### Calculated Young's modulus, bulk modulus, density and formation energy of crystals of space group Pmc2_1

Each row is one of 9 crystals of space group Pmc2_1, and the columns give its Young's modulus, bulk modulus, density and formation energy as calculated with SevenNet-l3i5 using SevenNet.

| crystal | Young's modulus (GPa) | bulk modulus (GPa) | density (g/cm³) | formation energy (eV/atom) |
|---|---|---|---|---|
| TaIr2MoSi2 | 160.8 | 228.97 | 13.5 | -0.7106 |
| ScNbSiGe | 153.2 | 143.84 | 5.8 | -0.6435 |
| ZrTiSi2 | 193.7 | 142.89 | 4.9 | -0.8266 |
| YVSi2 | 110.8 | 99.62 | 4.5 | -0.4271 |
| MnCrAs2 | 136.1 | 98.36 | 7.3 | -0.2676 |
| NiPdSn2 | 48.0 | 88.89 | 9.1 | -0.3636 |
| AlGaPN | 89.7 | 75.64 | 3.9 | -0.5403 |
| La4Se3SO2 | 49.2 | 55.15 | 5.6 | -2.6064 |
| Cu2ICl | 34.1 | 43.93 | 5.0 | -0.3077 |

The highest bulk modulus in the table belongs to TaIr2MoSi2 (228.97 GPa), the lowest to Cu2ICl (43.93 GPa). There is a clear tendency in the table. Crystals whose bulk modulus is higher usually have a Young's modulus that is higher. Not every pair follows this. For TaIr2MoSi2 and ZrTiSi2 the bulk modulus is 228.97 GPa and 142.89 GPa, and the Young's modulus is 160.8 GPa and 193.7 GPa, so TaIr2MoSi2 has the higher bulk modulus but the lower Young's modulus.